Point defects in crystals that contain zirconium, substitution energy and gap between filled and empty levels

Calculated with LDA in Quantum ESPRESSO, the substitution energy and gap between filled and empty levels of 8 point defects in crystals that contain zirconium are listed here.

```
crystal      crystal structure                                                               defect  substitution energy (eV)  gap between filled and empty levels (eV)
ZrTiO4                   I-4m2    Sc-doped, −1% biaxial strain in the (001) plane, cell of 30 atoms                      1.46                                     0.000
ZrTiPb2S2O4               I4mm                                           Br-doped, cell of 30 atoms                      0.65                                     0.000
Zr3HfO8                   Pmm2                                            N-doped, cell of 24 atoms                      5.78                                     0.073
ZrO2                  P4_2/nmc                                           Bi-doped, cell of 24 atoms                      8.48                                     0.074
ZrTiPb2O6                 P4mm                                            V-doped, cell of 40 atoms                      2.28                                     0.247
ZrGeO4                    F222  As-doped, +1.5% biaxial strain in the (110) plane, cell of 30 atoms                      7.44                                     0.331
ZrBrN                        –                                     P-doped, sheet, cell of 24 atoms                      3.56                                     1.184
BaZrO3        cubic perovskite                                           Hf-doped, cell of 35 atoms                     −0.48                                     3.216
```

In these data, gap between filled and empty levels does not follow substitution energy in any clear way. For the 3 crystals that contain titanium, the substitution energy averages 1.46 eV. The remaining crystals average 4.96 eV. Energies are given for neutral defects, with the pure elements as the source and sink of atoms.